We report here the Poisson's ratio, elastic constant C11, minimum direct gap and bulk modulus of 16 crystals of three elements. Each value comes from a PBEsol calculation run in VASP 6.6.1.

\begin{tabular}{lrrrrr}
\hline
crystal & structure & Poisson's ratio & C11 (GPa) & minimum direct gap (eV) & bulk modulus (GPa) \\
\hline
SnPb4Te5 & I4/mmm & 0.244 & 81 & 0.40 & 45 \\
NaO3F & P2\_13 & 0.335 & 37 & 2.73 & 28 \\
SrCa2P2 & P-3m1 & 0.269 & 80 & 1.84 & 44 \\
Hf2SN2 & P-3m1 & 0.290 & 311 & 1.87 & 181 \\
GaInO3 & P6\_3/mmc & 0.320 & 279 & 1.76 & 186 \\
Sc2GaN3 & I4/mmm & 0.220 & 418 & 0.38 & 210 \\
YGaO3 & R32 & 0.335 & 290 & 3.33 & 173 \\
NaAlGe & half-Heusler & 0.215 & 105 & 0.24 & 48 \\
BaAl2Te4 & I422 & 0.244 & 38 & 1.65 & 26 \\
Cs3RbCl4 & Im-3m & 0.256 & 39 & 4.96 & 19 \\
NaAgF2 & P4/mmm & 0.388 & 78 & 1.91 & 62 \\
BaAg2Se2 & I4/mmm & 0.328 & 96 & 0.74 & 57 \\
LiGaS2 & P-3m1 & 0.274 & 137 & 2.02 & 60 \\
LiAlF4 & P-43m & 0.352 & 55 & 7.28 & 48 \\
KMgF3 & cubic perovskite & 0.235 & 142 & 7.45 & 75 \\
GaIn2P3 & I-4m2 & 0.279 & 128 & 0.76 & 72 \\
\hline
\end{tabular}

The elastic constant C11 ranges from 37 GPa for NaO3F to 418 GPa for Sc2GaN3. The bulk modulus and the elastic constant C11 tend to rise together: a higher bulk modulus usually comes with a higher elastic constant C11.

An exception is found in NaAgF2 and NaAlGe. The bulk modulus is 62 GPa for NaAgF2 and 48 GPa for NaAlGe, so NaAgF2 has the higher bulk modulus, while its elastic constant C11, 78 GPa, is lower than that of NaAlGe, 105 GPa. The same kind of deviation is seen between NaO3F and Cs3RbCl4. The bulk modulus of NaO3F is higher than that of Cs3RbCl4 (28 GPa and 19 GPa), and yet the elastic constant C11 of NaO3F is lower, at 37 GPa against 39 GPa. Among the entries, 5 contain gallium. Their mean elastic constant C11 is 250 GPa, compared with 97 GPa for the rest.